The table below gives calculated minimum direct gaps for 14 crystals of space group P3m1 that contain nitrogen, obtained with rSCAN as implemented in GPAW 26.7.0. Before these calculations, all geometries had been optimised using PBEsol. Please note that the mean atomic mass is fixed by the formula alone and is not one of the calculated quantities.

```
crystal   minimum direct gap (eV)  mean atomic mass (u)
Al2BN3                        4.7                    18
Sc2AlN3                       3.3                    26
YAlN2                         2.9                    36
YScInN3                       2.4                    48
YScGaN3                       2.2                    41
YScN2                         2.2                    40
YGa4BN6                       2.2                    39
YGa3N4                        2.1                    44
Al2InN3                       1.6                    35
Y2AlInN4                      1.5                    47
AlGaInN3                      1.2                    42
Ga3AsN4                       0.8                    43
GaInN2                        0.7                    53
AlIn5N6                       0.4                    57
```

Sorting the table by minimum direct gap shows that the mean atomic mass is mostly lower where the minimum direct gap is larger, though not in every case. YScInN3 and Al2InN3 go against this tendency. The minimum direct gap of YScInN3 is larger (2.4 eV compared with 1.6 eV), but its mean atomic mass, at 48 u, is higher than the 35 u of Al2InN3.

Across the set, minimum direct gap ranges from 0.4 eV for AlIn5N6 to 4.7 eV for Al2BN3. The 6 crystals that contain indium have a mean minimum direct gap of 1.3 eV. For the remaining entries the mean is 2.6 eV.